# Electron affinity, band gap and ionisation energy for a set of films that contain oxygen

Listed below are the electron affinity, band gap and ionisation energy of 6 films that contain oxygen, as calculated in GPAW 26.7.0 with revPBE+D3(BJ). The crystal structures used in these calculations had previously been relaxed with PBEsol.

| crystal | crystal structure | film | electron affinity (eV) | band gap (eV) | ionisation energy (eV) |
|---|---|---|---|---|---|
| SiGeO4(100) | P-42_1m | 8.6 Å | 5.2 | 3.1 | 8.3 |
| GaInCu2O4(10-10) | P-3m1 | 10.9 Å | 4.4 | 0.4 | 4.8 |
| AlGaO3(10-11) | R-3 | 16.1 Å | 4.0 | 2.8 | 6.9 |
| Mg5Zn5Se6O4(11-20) | – | 10 Å, O at the surface | 3.4 | 1.9 | 5.2 |
| Bi2SeO2(101) | I4/mmm | 3.7 Å | 3.0 | 1.6 | 4.7 |
| MgZnO2(010) | Pmmn | 8.5 Å | 2.7 | 2.3 | 5.1 |

Crystals with a higher ionisation energy tend to have a larger band gap as well, although the relation is not strict. GaInCu2O4(10-10) departs from this tendency: its ionisation energy is higher than that of Bi2SeO2(101) (4.8 eV against 4.7 eV), yet its band gap is smaller (0.4 eV against 1.6 eV). Of the crystals in the table, SiGeO4(100) has the largest band gap (3.1 eV) and GaInCu2O4(10-10) the smallest (0.4 eV).